# Transverse speed of sound and Young's modulus calculated for crystals of space group Pmm2

Below are the calculated transverse speed of sound and Young's modulus of 8 crystals of space group Pmm2. All values come from PET-MAD-S 1.6 calculations in UPET.

| crystal | transverse speed of sound (km/s) | Young's modulus (GPa) |
|---|---|---|
| Al2Ga2BiSb3 | 2.2 | 67 |
| AlInSbP | 2.5 | 72 |
| Ca2Li2AsP | 3.4 | 76 |
| Al3InSbP3 | 3.2 | 91 |
| HfTiWMoSi4 | 2.8 | 175 |
| TiIr4RuW2 | 2.6 | 313 |
| ZrHfNb2N4 | 4.3 | 428 |
| TiNbN2 | 5.6 | 503 |

The transverse speed of sound and the Young's modulus tend to rise together: a higher transverse speed of sound usually comes with a higher Young's modulus. Ca2Li2AsP and TiIr4RuW2 run against this tendency. The transverse speed of sound is 3.4 km/s for Ca2Li2AsP and 2.6 km/s for TiIr4RuW2, but the Young's modulus of Ca2Li2AsP, 76 GPa, is lower than that of TiIr4RuW2, 313 GPa. Among these crystals, the Young's modulus is highest for TiNbN2, at 503 GPa, and lowest for Al2Ga2BiSb3, at 67 GPa.